Below are the mean nearest-neighbour distance and density of 12 crystals that contain indium. They were calculated with PBE. The program was VASP. Mean atomic mass comes directly from the formula. The calculations do not produce it.

```json
[
  {"crystal": "Na2In3Sn3", "structure": "Pmmm", "mean atomic mass (u)": 93, "mean nearest-neighbour distance (Å)": 3.316, "density (g/cm³)": 5.8},
  {"crystal": "Cs2InAgI6", "structure": "Fm-3m", "mean atomic mass (u)": 125, "mean nearest-neighbour distance (Å)": 3.242, "density (g/cm³)": 4.8},
  {"crystal": "GaIn2Tl2Sb5", "structure": "Imm2", "mean atomic mass (u)": 132, "mean nearest-neighbour distance (Å)": 2.817, "density (g/cm³)": 6.1},
  {"crystal": "AlInTeS", "structure": "C2", "mean atomic mass (u)": 75, "mean nearest-neighbour distance (Å)": 2.587, "density (g/cm³)": 4.2},
  {"crystal": "AlIn5As4P2", "structure": "Cm", "mean atomic mass (u)": 80, "mean nearest-neighbour distance (Å)": 2.571, "density (g/cm³)": 4.9},
  {"crystal": "Al2In2As3P", "structure": "R3m", "mean atomic mass (u)": 67, "mean nearest-neighbour distance (Å)": 2.511, "density (g/cm³)": 4.4},
  {"crystal": "GaIn2P3", "structure": "I-4m2", "mean atomic mass (u)": 65, "mean nearest-neighbour distance (Å)": 2.493, "density (g/cm³)": 4.4},
  {"crystal": "GaInP2", "structure": "Pmc2_1", "mean atomic mass (u)": 62, "mean nearest-neighbour distance (Å)": 2.433, "density (g/cm³)": 4.4},
  {"crystal": "AlGa4InP6", "structure": "P3m1", "mean atomic mass (u)": 51, "mean nearest-neighbour distance (Å)": 2.401, "density (g/cm³)": 3.9},
  {"crystal": "Ga2In4As4PN", "structure": "C222", "mean atomic mass (u)": 79, "mean nearest-neighbour distance (Å)": 2.400, "density (g/cm³)": 5.3},
  {"crystal": "ZnIn6SnN8", "structure": "P3m1", "mean atomic mass (u)": 62, "mean nearest-neighbour distance (Å)": 2.113, "density (g/cm³)": 6.6},
  {"crystal": "GaInN2", "structure": "Pmc2_1", "mean atomic mass (u)": 53, "mean nearest-neighbour distance (Å)": 2.023, "density (g/cm³)": 6.4}
]
```

The mean nearest-neighbour distance ranges from 2.023 Å for GaInN2 to 3.316 Å for Na2In3Sn3. As a rule, a larger mean nearest-neighbour distance goes with a higher mean atomic mass in this table. GaIn2P3 and Ga2In4As4PN form an exception. GaIn2P3 has the larger mean nearest-neighbour distance of the two, with 2.493 Å against 2.400 Å. Its mean atomic mass, however, is lower, with 65 u against 79 u. With PBE, calculated volumes are usually a little too large. This makes the densities a little too low.